Computed volume per atom and density for crystals of space group P-4m2

For 17 crystals of space group P-4m2, the table lists volume per atom and density. These are calculated values, obtained with PET-MAD-S 1.6 in UPET. The mean atomic masses come straight from the chemical formulae rather than from the calculations.

```
crystal      volume per atom (Å³)  mean atomic mass (u)  density (g/cm³)
Ni3Pt3Sn2                    14.6                124.84            14.21
Sc2Cu3Ru3C2                  12.9                 60.78             7.81
ScTaO4                       10.5                 48.32             7.63
NbInO4                       11.3                 45.29             6.67
AlIn5N6                      14.6                 57.09             6.49
BSbN2                        10.3                 40.15             6.46
Ga2BiAs                      27.3                105.84             6.45
In3AuSb2Te2                  34.1                130.02             6.33
Sr3Zr3In2N2                  22.7                 79.42             5.81
Ni2NCl                       12.7                 41.71             5.45
ZrHfS4                       20.9                 66.33             5.27
GeC3                          8.6                 27.17             5.27
SiGeSn2                      28.2                 84.53             4.98
HfTiS4                       19.8                 59.10             4.97
B2AsN                         9.6                 27.64             4.77
Be2TeSe                      19.8                 56.15             4.70
Sr3Mg2Zr3                    30.8                 73.14             3.95
```

In most cases a larger volume per atom goes with a higher mean atomic mass, although there are exceptions. Sr3Mg2Zr3 has a larger volume per atom than Ni3Pt3Sn2 (30.8 Å³ against 14.6 Å³), but its mean atomic mass, 73.14 u, is lower than that of Ni3Pt3Sn2, 124.84 u. The same happens with Be2TeSe and Sc2Cu3Ru3C2. Be2TeSe has the larger volume per atom, at 19.8 Å³ compared with 12.9 Å³, and yet its mean atomic mass is lower, at 56.15 u compared with 60.78 u for Sc2Cu3Ru3C2. The 3 crystals that contain zirconium have a mean volume per atom of 24.8 Å³, compared with 16.7 Å³ for the rest. The volume per atom ranges from 8.6 Å³ for GeC3 up to 34.1 Å³ for In3AuSb2Te2.